This table lists the volume per atom, minimum direct gap and effective hole mass of 15 crystals that contain nitrogen. The values were calculated with PBE in the unnamed code.

```
crystal              volume per atom (Å³)  minimum direct gap (eV)  hole mass (mₑ)
B4P3N (R3m)                          10.4                    0.919           0.325
Sc4AlGaN6 (C2)                       10.7                    1.526           0.473
Sc2Al3BN6 (Cm)                       10.9                    2.875           2.644
Sc2AlInN4 (Cm)                       11.1                    1.606           0.494
Sc2Al3BN6 (P3m1)                     11.2                    2.488           1.654
ScGaInN3 (C2/c)                      11.5                    1.562           0.860
AlGa5N6 (Cm)                         11.6                    2.036           0.447
ScAl3Ga2N6 (Cm)                      11.6                    2.962           1.578
Si3Ge3N8 (Cc)                        11.7                    3.146           1.452
Y2Sc3Al2InN8 (Pmm2)                  11.9                    0.737           0.436
Ti3Si3N8 (P-6)                       12.3                    2.124           1.774
AlGaInN3 (Cm)                        12.7                    0.955           0.349
SnPN3 (Amm2)                         14.1                    1.364           0.902
SiGe3Sn4N8 (P1)                      16.8                    1.639           0.716
La4S3N2 (Pnnm)                       24.1                    1.724           1.283
```

The columns for effective hole mass and minimum direct gap show a trend. The minimum direct gap mostly increases as the effective hole mass increases. Comparing SnPN3 and AlGa5N6 shows an exception. The effective hole mass is larger for SnPN3 (0.902 mₑ) than for AlGa5N6 (0.447 mₑ). The minimum direct gap, however, is smaller for SnPN3 (1.364 eV) than for AlGa5N6 (2.036 eV). The tendency also fails for Ti3Si3N8 and Si3Ge3N8. Ti3Si3N8 has an effective hole mass of 1.774 mₑ, while Si3Ge3N8 has 1.452 mₑ. So Ti3Si3N8 has the larger effective hole mass. Its minimum direct gap is smaller, though, with 2.124 eV against 3.146 eV for Si3Ge3N8. Of the crystals in the table, 4 contain indium. Their mean effective hole mass is 0.535 mₑ. The mean effective hole mass of all others is 1.204 mₑ. Of all crystals in the table, Sc2Al3BN6 (Cm) has the largest effective hole mass, at 2.644 mₑ. B4P3N has the smallest effective hole mass, at 0.325 mₑ.

Volumes from PBE are usually a little larger than measured ones. As a result, the densities are slightly too low.